# Maximum atomic spin moment and mean nearest-neighbour distance for a set of crystals that contain cobalt

Calculations with PBE in VASP supply the maximum atomic spin moment and mean nearest-neighbour distance of 13 crystals that contain cobalt, and these values make up the table below.

```
crystal               max. spin moment of an atom (μB)  mean nearest-neighbour distance (Å)
Co2Si (antifluorite)                               0.2                               2.2827
FeCoB2 (Pmc2_1)                                    1.1                               1.9595
Ta2AlCo8Ir (Cm)                                    1.2                               2.5316
CoCu (Cm)                                          1.6                               2.4577
InCoAu2Sn (P3m1)                                   1.6                               2.7532
Co2NiIr (P3m1)                                     1.8                               2.4955
Co2NiPd (Pmmm)                                     1.8                               2.4510
CoNi2Pt (Pmmm)                                     1.8                               2.4988
MgCo2O3 (Imm2)                                     2.5                               1.9661
Fe2Co (Fmmm)                                       2.5                               2.4490
MnCoNiCu (P4mm)                                    2.6                               2.4405
Fe2Co3Cu3 (P4mm)                                   2.7                               2.4787
MnCo3 (P2/m)                                       2.9                               2.4421
```

The largest mean nearest-neighbour distance in the table belongs to InCoAu2Sn (2.7532 Å), the smallest to FeCoB2 (1.9595 Å). No clear tendency links the maximum atomic spin moment with the mean nearest-neighbour distance in this set of crystals.